Net spin moment per atom and mean nearest-neighbour distance of films that contain oxygen

Here are 10 films that contain oxygen with their net spin moment per atom and mean nearest-neighbour distance. The values come from HSE06 calculations run in the unnamed code.

| crystal | crystal structure | film | net moment per atom (μB) | mean nearest-neighbour distance (Å) |
|---|---|---|---|---|
| Mg4VO5(001) | I4/m | 4.2 Å | 0.300 | 2.0826 |
| Nb2Cu3O8(001) | P-1 | 11.5 Å | 0.231 | 1.8743 |
| CuWO4(010) | P2/c | 5.5 Å | 0.167 | 1.8524 |
| SrCoGe2O6(001) | C2/c | 7.9 Å | 0.300 | 1.8280 |
| NiMoO4(110) | Cmcm | 4.7 Å | 0.333 | 1.8095 |
| MgVO3(010) | Cmcm | 5.1 Å | 0.200 | 1.8078 |
| NiWO4(010) | P2/c | 5.6 Å | 0.333 | 1.7993 |
| CoAs2O6(11-20) | P-31m | 7.2 Å | 0.333 | 1.7836 |
| Mn2As2O7(110) | C2/m | 10.4 Å | 0.909 | 1.7571 |
| Co2As2O7(110) | C2/m | 9.9 Å | 0.545 | 1.7424 |

The largest net spin moment per atom belongs to Mn2As2O7(110) (0.909 μB), the smallest to CuWO4(010) (0.167 μB). Crystals with a larger mean nearest-neighbour distance mostly have a smaller net spin moment per atom, though not in every case.

Compare Mg4VO5(001) and MgVO3(010): Mg4VO5(001) has a mean nearest-neighbour distance of 2.0826 Å and MgVO3(010) one of 1.8078 Å, so Mg4VO5(001) has the larger mean nearest-neighbour distance. Its net spin moment per atom is larger, though: 0.300 μB for Mg4VO5(001), 0.200 μB for MgVO3(010). Splitting the table: 3 crystals contain arsenic, and their mean net spin moment per atom is 0.596 μB, against 0.266 μB for the remaining ones.